Mean nearest-neighbour distance and maximum zone-centre phonon frequency without LO shift of crystals that contain oxygen

Below you'll find the mean nearest-neighbour distance and maximum zone-centre phonon frequency without LO shift of 9 crystals that contain oxygen. Everything was calculated in VASP 6.6.1 at the rev-vdW-DF2 level. The mean atomic mass is fixed by the formula alone and isn't an output of the calculations.

```
crystal    structure  mean nearest-neighbour distance (Å)  max. phonon at Γ, no LO shift (cm⁻¹)  mean atomic mass (u)
CoH2O2         P-3m1                                1.202                                3601.6                 18.59
Au2C2SN2O         Pm                                1.457                                2224.1                 61.75
V2Sn3O8           C2                                1.840                                 811.3                 45.08
MgTiO3          P4mm                                1.885                                 805.4                 24.03
SnO2          rutile                                2.077                                 724.1                 50.24
MgGeO2          P4mm                                2.005                                 658.7                 32.23
Al2Ge2O5       P-3m1                                2.068                                 641.9                 31.02
CuBiO2          Pma2                                1.987                                 511.5                 76.13
Pb2SO          P-4m2                                2.651                                 235.7                115.61
```

CoH2O2 has the highest maximum zone-centre phonon frequency without LO shift here, 3601.6 cm⁻¹. At the other end is Pb2SO, with 235.7 cm⁻¹. Crystals with a higher maximum zone-centre phonon frequency without LO shift mostly have a smaller mean nearest-neighbour distance. SnO2 and CuBiO2 don't follow the trend. The maximum zone-centre phonon frequency without LO shift of SnO2 is 724.1 cm⁻¹, that of CuBiO2 511.5 cm⁻¹, yet SnO2 has the larger mean nearest-neighbour distance: 2.077 Å against 1.987 Å.